# Crystals that contain tin: computed density and volume per atom

We calculated density and volume per atom for 6 crystals that contain tin with revPBE in GPAW 26.7.0, and the results are collected in the table below.

```
crystal    structure  density (g/cm³)  volume per atom (Å³)
SrCaSn2O6      Fm-3m            5.533                 13.84
ZrSnO4         P-4m2            6.335                 11.97
ZrTiSn2O6       P4mm            5.246                 14.96
Ge6SnPb5       P-4m2            6.567                 33.51
Mg4GeSn       P4/mmm            3.239                 24.66
MgSnSe2       P4/mmm            4.952                 25.23
```

Of all the crystals listed, Ge6SnPb5 has the largest volume per atom (33.51 Å³) and ZrSnO4 the smallest (11.97 Å³). Knowing the density of a crystal here tells you little about its volume per atom. Density follows directly from two numbers, the mean atomic mass and the volume per atom. Mass in u divided by volume in Å³, times 1.6605, gives g/cm³. If we split the table, the 3 crystals that contain oxygen come to 13.59 Å³ on average for volume per atom, and the remaining ones to 27.80 Å³.